Films that contain nitrogen compared by density of states near the Fermi level, mean nearest-neighbour distance and work function

Below are 10 films that contain nitrogen. For each, density of states near the Fermi level, mean nearest-neighbour distance and work function were computed with PBEsol in VASP.

| crystal | crystal structure | film | DOS within 0.2 eV of the Fermi level (states/eV per atom) | mean nearest-neighbour distance (Å) | work function (eV) |
|---|---|---|---|---|---|
| MoN(11-20) | WC type | 4.3 Å | 0.72 | 2.0733 | 4.157 |
| VN(11-20) | wurtzite | 7.4 Å | 0.69 | 1.8504 | 4.050 |
| TaVN2(100) | Imm2 | 8.5 Å | 0.66 | 2.0535 | 4.329 |
| TiMo3N2(010) | Imm2 | 8.4 Å | 0.61 | 2.0456 | 3.942 |
| HfTaCN(11-20) | R3m | 4.7 Å | 0.51 | 2.1499 | 3.930 |
| TaNbCN(11-20) | R-3m | 7.8 Å | 0.43 | 2.1016 | 3.974 |
| ZrTi2N3(100) | C2/m | 13.0 Å | 0.38 | 2.0878 | 2.530 |
| ZrHfN2(010) | Pmmn | 6.8 Å | 0.33 | 2.1878 | 2.258 |
| InN(110) | rock salt | 6.6 Å | 0.19 | 2.2126 | 4.588 |
| Au4IN(100) | I-4m2 | 14.4 Å | 0.17 | 2.1883 | 4.382 |

Crystals with a higher density of states near the Fermi level tend to have a smaller mean nearest-neighbour distance. Exceptions exist. Take MoN(11-20): its density of states near the Fermi level, 0.72 states/eV per atom, is higher than that of TiMo3N2(010), 0.61 states/eV per atom. Yet its mean nearest-neighbour distance, 2.0733 Å, is larger than that of TiMo3N2(010), 2.0456 Å. The largest mean nearest-neighbour distance belongs to InN(110) (2.2126 Å), and the smallest mean nearest-neighbour distance to VN(11-20) (1.8504 Å).